## Crystals of space group Cmc2_1: band gap and formation energy

Values of band gap and formation energy were computed with PBEsol in VASP 6.6.1 for 15 crystals of space group Cmc2_1. They are listed below. The mean atomic mass given in the table is obtained from the formula, not from the calculations.

```
crystal,band gap (eV),mean atomic mass (u),formation energy (eV/atom)
Ba2PbAs2,0.160,126.3,-0.8311
BaCd2Sb2,0.000,121.1,-0.4512
Ta2NbN5,0.920,65.6,-1.1247
LaTaO4,3.318,64.0,-3.3302
Ge2As2O,0.462,62.2,-0.3739
Si2As2O,0.995,44.4,-0.6932
BaSrSi2N4,2.763,42.1,-1.2961
NbSbO5,2.510,42.1,-1.9988
Ge3N2O3,1.354,36.7,-0.9148
B3SbP2,0.371,36.0,-0.0646
Mg3Zr2O7,4.389,30.6,-3.0780
Li2GeS3,2.346,30.4,-0.9102
Na2NiO2,0.797,27.3,-1.2364
Sc2TiO5,3.257,27.2,-3.4835
Li2GeO3,3.669,22.4,-2.0518
```

The largest band gap in the table is that of Mg3Zr2O7, 4.389 eV, and the smallest is that of BaCd2Sb2, 0.000 eV. The band gap and the formation energy tend to change in opposite directions: crystals with a larger band gap mostly have a lower formation energy. The trend is broken by Li2GeS3 and Na2NiO2. With 2.346 eV, Li2GeS3 has a larger band gap than Na2NiO2 with 0.797 eV, but the formation energy of Li2GeS3 (−0.9102 eV/atom) is higher than that of Na2NiO2 (−1.2364 eV/atom). Averaged over the 3 crystals that contain arsenic, the band gap is 0.539 eV, compared with 2.141 eV for the remaining crystals.